Density of states near the Fermi level and work function for a set of films with (11-20) faces that contain nitrogen

We calculated the density of states near the Fermi level and work function of 9 films with (11-20) faces that contain nitrogen with LDA, using CP2K 2026.2. The results are collected in the table. The calculations used structures that had first been relaxed with PBE.

| crystal | crystal structure | film | DOS within 0.2 eV of the Fermi level (states/eV per atom) | work function (eV) |
|---|---|---|---|---|
| B4AsPN2(11-20) | P3m1 | 4.4 Å | 0.11 | 5.4 |
| VMoN2(11-20) | P-6m2 | 7.1 Å | 0.58 | 4.8 |
| MoN(11-20) | P6_3/mmc | 4.3 Å | 0.46 | 4.6 |
| Ti2PN(11-20) | R-3m | 4.8 Å | 0.53 | 4.5 |
| Ti4CN3(11-20) | R-3m | 4.5 Å | 0.45 | 3.9 |
| TiMoHN(11-20) | R3m | 8.9 Å | 0.67 | 3.8 |
| Zr4C3N(11-20) | R-3m | 5.0 Å | 0.51 | 3.8 |
| Ti2AlN(11-20) | P6_3/mmc | 7.5 Å | 0.66 | 3.4 |
| Ti4Al2CN(11-20) | P-3m1 | 7.6 Å | 0.74 | 3.4 |

Crystals with a larger work function mostly have a lower density of states near the Fermi level. Compare VMoN2(11-20) with Ti4CN3(11-20). The work function of VMoN2(11-20) is larger (4.8 eV against 3.9 eV), while its density of states near the Fermi level is higher (0.58 states/eV per atom against 0.45 states/eV per atom), contrary to the tendency.